We ran r2SCAN calculations in VASP 6.6.1 for 13 crystals of space group Cm. The table gives the resulting formation energy, volume per atom and density for each of them.

| crystal | formation energy (eV/atom) | volume per atom (Å³) | density (g/cm³) |
|---|---|---|---|
| Al3GaIn2Sb6 | -0.24 | 31.2 | 4.926 |
| In3SbAsP | -0.31 | 29.6 | 5.352 |
| AlGaIn8As10 | -0.41 | 27.3 | 5.375 |
| Si4Ge4SnPb3 | 0.21 | 26.7 | 5.927 |
| Mg3HgSe2S2 | -1.22 | 25.1 | 4.093 |
| Ga4SbAs3 | -0.36 | 24.2 | 5.361 |
| Ga6SbAs2P3 | -0.41 | 22.4 | 4.846 |
| HfTaSi3Ge | -0.34 | 15.9 | 8.981 |
| Lu2NbAlO7 | -3.48 | 14.2 | 6.193 |
| YSc4InN6 | -1.76 | 12.2 | 5.289 |
| LuAlO3 | -3.39 | 11.9 | 6.969 |
| Hf4TaNb2C7 | -1.01 | 11.9 | 11.658 |
| HfTi5C3N3 | -1.54 | 10.2 | 6.703 |

Sorting the table by formation energy shows that the volume per atom mostly increases along with it, in the sense that a higher formation energy tends to go with a larger volume per atom. Compare HfTaSi3Ge with Mg3HgSe2S2: the formation energy is higher for HfTaSi3Ge (-0.34 eV/atom against -1.22 eV/atom), while the volume per atom is smaller (15.9 Å³ against 25.1 Å³). For the 3 entries that contain hafnium, the mean volume per atom comes to 12.7 Å³, while the remaining crystals average 22.5 Å³. Al3GaIn2Sb6 stands out with the largest volume per atom in the table (31.2 Å³), and HfTi5C3N3 has the smallest volume per atom (10.2 Å³). The calculations cover every crystal listed, but they don't show whether each one can be made, and some exist only on paper so far.